The table below lists the lattice parameter a and band gap of 7 crystals of space group Pmc2_1 that contain oxygen, all calculated with PBEsol in SIESTA.

| crystal | a (Å) | band gap (eV) |
|---|---|---|
| ZnCdSiO4 | 2.86 | 1.6 |
| MgZn3O4 | 3.26 | 1.4 |
| ZnCdGeO4 | 2.99 | 1.0 |
| ZnCdSnO4 | 3.16 | 0.6 |
| LiInSnO4 | 3.25 | 0.2 |
| InAgSnO4 | 3.30 | 0.0 |
| ZnCdWO4 | 2.85 | 0.0 |

Looking down the lattice parameter a column, the largest value belongs to InAgSnO4 (3.30 Å) and the smallest to ZnCdWO4 (2.85 Å). For these crystals, the lattice parameter a and the band gap appear to vary independently of each other. The mean lattice parameter a is 2.96 Å among the 4 crystals that contain cadmium, compared with 3.27 Å among the rest. MgZn3O4 and LiInSnO4 are almost twins in lattice parameter a (3.26 Å and 3.25 Å) but not in band gap, where they reach 1.4 eV and 0.2 eV.